**Crystals that contain iodine and their minimum direct gaps**

Using GPAW 26.7.0 at the PBE0@PBE level, we obtain the minimum direct gaps for 16 crystals that contain iodine. The table below summarizes them. Before these calculations, we relax the crystal structures with r2SCAN. Unlike the other columns, the mean atomic mass requires no calculation, since the formula determines it.

<table>
<tr><th>crystal</th><th>structure</th><th>mean atomic mass (u)</th><th>minimum direct gap (eV)</th></tr>
<tr><td>ZnI2O6</td><td>P2_1</td><td>46.13</td><td>5.62</td></tr>
<tr><td>CsI</td><td>CsCl type</td><td>129.91</td><td>5.56</td></tr>
<tr><td>RbI</td><td>rock salt</td><td>106.18</td><td>5.52</td></tr>
<tr><td>Ca3H2I4</td><td>I4/mmm</td><td>69.98</td><td>4.99</td></tr>
<tr><td>Rb2HfI6</td><td>Fm-3m</td><td>123.43</td><td>3.99</td></tr>
<tr><td>Ca2PI</td><td>R-3m</td><td>59.51</td><td>3.57</td></tr>
<tr><td>Rb2TeI6</td><td>Fm-3m</td><td>117.77</td><td>2.87</td></tr>
<tr><td>SnP2H5CI3</td><td>Amm2</td><td>48.20</td><td>2.68</td></tr>
<tr><td>Cs2AgSbI6</td><td>Fm-3m</td><td>125.69</td><td>2.63</td></tr>
<tr><td>SnAs2H5CI3</td><td>Amm2</td><td>55.53</td><td>2.54</td></tr>
<tr><td>SnH5CI3N2</td><td>Amm2</td><td>45.37</td><td>2.01</td></tr>
<tr><td>K2SnI4BrCl</td><td>I4mm</td><td>91.10</td><td>2.00</td></tr>
<tr><td>Cs2SnI4BrCl</td><td>I4mm</td><td>111.94</td><td>1.98</td></tr>
<tr><td>Rb2SnI4BrCl</td><td>I4mm</td><td>101.40</td><td>1.97</td></tr>
<tr><td>Rb2PtI6</td><td>Fm-3m</td><td>125.27</td><td>1.84</td></tr>
<tr><td>CsSnIBrCl</td><td>P4/mmm</td><td>98.77</td><td>1.44</td></tr>
</table>

ZnI2O6 shows the largest minimum direct gap in the table (5.62 eV), while CsSnIBrCl shows the smallest (1.44 eV). We find no clear connection between the mean atomic mass and the minimum direct gap of these crystals. For the 7 crystals that contain tin, the minimum direct gap averages 2.09 eV. The remaining crystals average 4.07 eV.